### Calculated gap between filled and empty levels, maximum shift of a host atom, outward shift of the neighbours and defect formation energy for oxygen vacancies in crystals that contain oxygen

Each row of the table is one of 13 oxygen vacancies in crystals that contain oxygen. The columns hold gap between filled and empty levels, maximum shift of a host atom, outward shift of the neighbours and defect formation energy, and these were computed in the unnamed plane-wave code with r2SCAN+D3(BJ).

| crystal | crystal structure | defect | gap between filled and empty levels (eV) | max. shift of a host atom (Å) | mean outward shift of neighbours (Å) | defect formation energy (eV) |
|---|---|---|---|---|---|---|
| HgO | Pnma | O vacancy, cell of 31 atoms | 1.780 | 0.40 | -0.3 | 0.500 |
| AlIn2Cu3O6 | C2/m | O vacancy (next to 1 Al and 1 Cu), cell of 35 atoms | 1.658 | 0.35 | 0.0 | 4.418 |
| Cu2O | Pn-3m | O vacancy, cell of 23 atoms | 1.174 | 0.33 | -0.3 | 2.435 |
| Si3SnO8 | Immm | O vacancy (site 2 of 3), cell of 47 atoms | 3.199 | 0.30 | 0.1 | 6.929 |
| SnPbO3 | Cmcm | O vacancy (site 2 of 2), cell of 29 atoms | 1.524 | 0.29 | 0.0 | 4.285 |
| Al4SnO8 | C2/m | O vacancy (next to 4 Al), cell of 38 atoms | 2.650 | 0.23 | 0.0 | 7.285 |
| Mg2Al3GaO8 | R-3m | O vacancy (next to 3 Al and 1 Mg), cell of 27 atoms | 2.772 | 0.15 | 0.0 | 7.364 |
| LiTaO3 | R3c | O vacancy, cell of 39 atoms | 0.872 | 0.11 | 0.0 | 7.025 |
| BaY2O4 | spinel | O vacancy, cell of 27 atoms | 1.129 | 0.11 | 0.1 | 6.766 |
| Mg2SiO4 | spinel | O vacancy, cell of 55 atoms | 3.881 | 0.10 | -0.1 | 6.981 |
| Y2O3 | Ia-3 | O vacancy, cell of 39 atoms | 1.322 | 0.08 | 0.0 | 7.121 |
| SrSc2O4 | Cmcm | O vacancy (next to 4 Sc), cell of 41 atoms | 0.603 | 0.06 | 0.1 | 7.171 |
| LaYO3 | R32 | O vacancy (site 1 of 2), cell of 39 atoms | 0.975 | 0.06 | 0.0 | 7.116 |

The defect formation energy alone does not fix the maximum shift of a host atom. The O vacancy in Al4SnO8 and the O vacancy in SrSc2O4 have a similar defect formation energy, 7.285 eV and 7.171 eV, and still a clearly different maximum shift of a host atom, 0.23 Å and 0.06 Å. Most crystals with a higher defect formation energy have a smaller maximum shift of a host atom. This is a tendency, not a strict rule. The tendency does not hold everywhere. Take the O vacancy in Al4SnO8 and the O vacancy in Mg2SiO4. The defect formation energy of the O vacancy in Al4SnO8 is 7.285 eV and that of the O vacancy in Mg2SiO4 is 6.981 eV, so the O vacancy in Al4SnO8 has the higher defect formation energy. Even so, the maximum shift of a host atom of the O vacancy in Al4SnO8 is larger than that of the O vacancy in Mg2SiO4, 0.23 Å compared with 0.10 Å.